### Minimum direct gap, electron affinity and ionisation energy of films with (100) faces

For 6 films with (100) faces we calculated the minimum direct gap, electron affinity and ionisation energy with rVV10, using VASP. The results are collected in the table below. Keep in mind that the geometries come from an earlier relaxation with PBE.

```
crystal,crystal structure,film,minimum direct gap (eV),electron affinity (eV),ionisation energy (eV)
In2SeS2(100),C2,14.8 Å,0.43,5.59,6.0
TiO2(100),–,"14 Å, O at the surface",2.18,5.56,7.7
Al2GaInN4(100),I-4,11.5 Å,0.53,4.62,5.0
Sc2GeTe2Se2(100),Imm2,8.6 Å,0.58,4.20,4.7
LaCuSeO(100),P4/nmm,8.1 Å,1.25,2.54,3.8
HfO2(100),P4_2/nmc,7.2 Å,3.68,2.40,6.0
```

The table shows an inverse tendency between minimum direct gap and electron affinity. A larger minimum direct gap mostly comes with a smaller electron affinity. When TiO2(100) and Sc2GeTe2Se2(100) are compared, the tendency is reversed: TiO2(100) has the larger minimum direct gap, 2.18 eV against 0.58 eV, yet its electron affinity is larger, 5.56 eV against 4.20 eV. Averaged over the 3 crystals that contain oxygen, the electron affinity is 3.50 eV, compared with 4.80 eV for the remaining crystals.